### Calculated band gaps for crystals of space group I4/mmm that contain nitrogen

This brief covers 8 crystals of space group I4/mmm that contain nitrogen. Their band gaps were calculated with PBE, run in FLEUR. Structures come from an earlier relaxation with PBEsol. The mean atomic mass column follows directly from each formula and was not calculated.

```
crystal   band gap (eV)  mean atomic mass (u)
YSc2GaN4            0.5                    38
Y3InN4              0.9                    55
CrN                 0.0                    33
Ti5C2N3             0.0                    31
YSc2InN4            0.7                    44
YSc2AlN4            0.4                    33
HfSi2N3             0.0                    46
Zr2HfCN2            0.0                    67
```

Moving one element down its group gives YSc2AlN4 0.4 eV, YSc2GaN4 0.5 eV, YSc2InN4 0.7 eV, and the band gap increases at each step. In this table the band gap and the mean atomic mass show no clear relation. The 4 crystals that contain yttrium have a mean band gap of 0.6 eV, against 0.0 eV for the others.